Silver-doped crystals: computed change in volume per atom and maximum gap near the Fermi level

This entry collects change in volume per atom and maximum gap near the Fermi level of 15 silver-doped crystals, each obtained with HSE06 in the unnamed code.

```
crystal     crystal structure                      defect  change in volume (%)  max. gap near the Fermi level (eV)
Si3N4                    P31c  Ag-doped, cell of 56 atoms                   1.6                               3.710
Mg2PN3                 Cmc2_1  Ag-doped, cell of 48 atoms                   0.9                               3.388
LiTaO3                    R3c  Ag-doped, cell of 70 atoms                  -0.4                               2.937
ZrO2                   Pca2_1  Ag-doped, cell of 24 atoms                   0.4                               2.775
BaCu2O2              I4_1/amd  Ag-doped, cell of 30 atoms                   1.1                               2.666
Cu2SiS3                Cmc2_1  Ag-doped, cell of 36 atoms                   1.6                               2.509
In2Si2O7                 C2/m  Ag-doped, cell of 33 atoms                  -0.1                               2.345
ZnTe                 wurtzite  Ag-doped, cell of 36 atoms                   0.4                               2.007
InGaZnO4                  R3m  Ag-doped, cell of 28 atoms                  -0.2                               1.750
CdSnP2                  I-42d  Ag-doped, cell of 32 atoms                  -0.7                               1.075
Zn3P2                P4_2/nmc  Ag-doped, cell of 40 atoms                   0.3                               0.915
Cu2HgSiTe4              I-42m  Ag-doped, cell of 40 atoms                  -0.7                               0.907
SrGa2Te4                 Cccm  Ag-doped, cell of 28 atoms                  -1.7                               0.666
CdGeAs2                 I-42d  Ag-doped, cell of 40 atoms                  -0.5                               0.316
BaSi2                    Pnma  Ag-doped, cell of 24 atoms                  -0.1                               0.205
```

In general, the maximum gap near the Fermi level is larger where the change in volume per atom is larger. Ag-doped ZnTe and Ag-doped LiTaO3 go against this tendency: Ag-doped ZnTe has the larger change in volume per atom (0.4 % against -0.4 %), yet its maximum gap near the Fermi level is smaller (2.007 eV against 2.937 eV). The maximum gap near the Fermi level of Ag-doped Si3N4, 3.710 eV, is the largest maximum gap near the Fermi level listed, while that of Ag-doped BaSi2, 0.205 eV, is the smallest maximum gap near the Fermi level.